Crystals of space group Cm that contain germanium: volume per atom and formation energy

The table lists volume per atom and formation energy for 10 crystals of space group Cm that contain germanium, calculated with PBEsol in CP2K.

| crystal | volume per atom (Å³) | formation energy (eV/atom) |
|---|---|---|
| SiGe2C | 16.4 | 0.35 |
| V4GeSn3 | 19.7 | 0.32 |
| Si5GeSn2C2 | 18.7 | 0.30 |
| Si4Ge4PbC | 20.7 | 0.29 |
| SiGe | 21.9 | 0.03 |
| Si3Ge5 | 22.3 | 0.03 |
| Au2GeSe3 | 24.2 | 0.01 |
| Ge3Sn2Te3Se2 | 27.8 | -0.27 |
| BaSr2CdSiGe4 | 26.3 | -0.43 |
| Ba3CdSiGe4 | 27.7 | -0.46 |

SiGe2C has the highest formation energy in the table, 0.35 eV/atom, and Ba3CdSiGe4 the lowest, -0.46 eV/atom. Crystals with a larger volume per atom mostly have a lower formation energy.

The trend fails for V4GeSn3 against Si5GeSn2C2. Volume per atom: 19.7 Å³ and 18.7 Å³. Formation energy: 0.32 eV/atom and 0.30 eV/atom. So V4GeSn3 has the larger volume per atom, yet its formation energy is higher. Averaged over the 3 crystals that contain carbon, the formation energy is 0.31 eV/atom. The remaining crystals average -0.11 eV/atom.